**Calculated effective electron mass, effective hole mass and minimum direct gap for crystals that contain aluminium**

I ran PW91 calculations in FLEUR for 18 crystals that contain aluminium. The table gives their effective electron mass, effective hole mass and minimum direct gap. The crystal structures had been relaxed beforehand with PBEsol, a different method from the one used here. Mean atomic mass needs no calculation here. The formula alone gives it. One limit applies to the whole list. The calculations do not show whether the crystals can be made, and some are only on paper.

| crystal | structure | electron mass (mₑ) | mean atomic mass (u) | hole mass (mₑ) | minimum direct gap (eV) |
|---|---|---|---|---|---|
| AlGa2Sb3 | I-4m2 | 0.027 | 88.62 | 0.064 | 0.34 |
| InAlSb2 | P3m1 | 0.040 | 96.33 | 0.086 | 0.41 |
| YAlN2 | P4/mmm | 0.101 | 35.98 | 0.236 | 0.53 |
| Al2InSbP2 | P3m1 | 0.116 | 58.75 | 0.224 | 0.53 |
| InAlN2 | P3m1 | 0.151 | 42.45 | 0.424 | 1.00 |
| InAlN2 | P-4m2 | 0.161 | 42.45 | 0.355 | 1.17 |
| YScAl2O6 | Fm-3m | 0.664 | 28.38 | 0.683 | 1.78 |
| LuScAl2O6 | Fm-3m | 0.665 | 36.99 | 0.682 | 1.79 |
| Al3As2P | P3m1 | 0.325 | 43.63 | 0.275 | 2.16 |
| LuAl2BiO6 | Fm-3m | 0.251 | 53.39 | 0.905 | 2.60 |
| MgAl2C2 | P-3m1 | 0.363 | 20.46 | 0.617 | 2.99 |
| LuYAl2O6 | Fm-3m | 0.452 | 41.38 | 0.737 | 3.02 |
| AlBiO3 | R3c | 0.415 | 56.79 | 1.557 | 3.08 |
| LaYAl2O6 | Fm-3m | 0.507 | 37.78 | 0.805 | 3.17 |
| YAlO3 | cubic perovskite | 0.460 | 32.78 | 0.744 | 3.50 |
| AlN | wurtzite | 0.304 | 20.49 | 0.674 | 4.21 |
| Al2O3 | C2/m | 0.381 | 20.39 | 4.254 | 4.95 |
| LaLuAl2O6 | R32 | 1.783 | 46.38 | 0.940 | 5.01 |

- Crystals with a larger minimum direct gap mostly have a larger effective hole mass as well. It is a tendency, not a strict rule.
- AlN and LuAl2BiO6 go against this. AlN has the larger minimum direct gap, 4.21 eV against 2.60 eV. Yet its effective hole mass is smaller, 0.674 mₑ against 0.905 mₑ.
- Another exception is MgAl2C2 compared with YScAl2O6. MgAl2C2 has the larger minimum direct gap, at 2.99 eV against 1.78 eV. Its effective hole mass is nonetheless smaller, at 0.617 mₑ against 0.683 mₑ for YScAl2O6.
- The mean effective hole mass is 1.256 mₑ for the 9 crystals that contain oxygen. It is 0.328 mₑ for all others.
- For effective hole mass, Al2O3 is at the top with 4.254 mₑ. AlGa2Sb3 is at the bottom with 0.064 mₑ.